### Calculated defect formation energy and maximum shift of a host atom of point defects in crystals that contain niobium

What follows is a table of 11 point defects in crystals that contain niobium together with their defect formation energy and maximum shift of a host atom, each value calculated with PET-OMat-S in UPET 0.3.1.

| crystal | crystal structure | defect | defect formation energy (eV) | max. shift of a host atom (Å) |
|---|---|---|---|---|
| Sr3NbAl2O9 | P-3m1 | Sr-on-Al antisite, cell of 45 atoms | 6.5 | 0.67 |
| HfNb2O6 | P4_2/mnm | Nb vacancy, cell of 35 atoms | 1.5 | 0.30 |
| TiNbC | P3m1 | N interstitial, cell of 28 atoms | -3.1 | 0.18 |
| Ta3NbSi4C8 | I-4m2 | Si-on-Ta antisite (site 2 of 2), cell of 32 atoms | -0.7 | 0.15 |
| Nb2MoN3 | Cmcm | Nb vacancy, cell of 35 atoms | 0.8 | 0.10 |
| TiNbCN | P4/mmm | Nb vacancy, cell of 31 atoms | 3.8 | 0.08 |
| TiTaNb2C4 | P2/m | Ta vacancy, cell of 31 atoms | 5.1 | 0.07 |
| Nb4CN3 | P-3m1 | N vacancy (site 2 of 2), cell of 31 atoms | 2.1 | 0.05 |
| NbMoN2 | P-6m2 | Nb-on-Mo antisite, cell of 36 atoms | -2.0 | 0.04 |
| Ti4TaNb2Al9 | Pmmm | Ta-on-Nb antisite (site 1 of 2), cell of 32 atoms | 0.2 | 0.01 |
| NbN | WC type | N vacancy, cell of 35 atoms | 1.3 | 0.01 |

Among all entries, the Sr-on-Al antisite in Sr3NbAl2O9 shows the highest defect formation energy and the N interstitial in TiNbC the lowest defect formation energy, with values of 6.5 eV and -3.1 eV respectively. Sorting the table by defect formation energy does not bring the maximum shift of a host atom into any recognisable order. Each defect is neutral, and its energy is for atoms exchanged with the pure elements.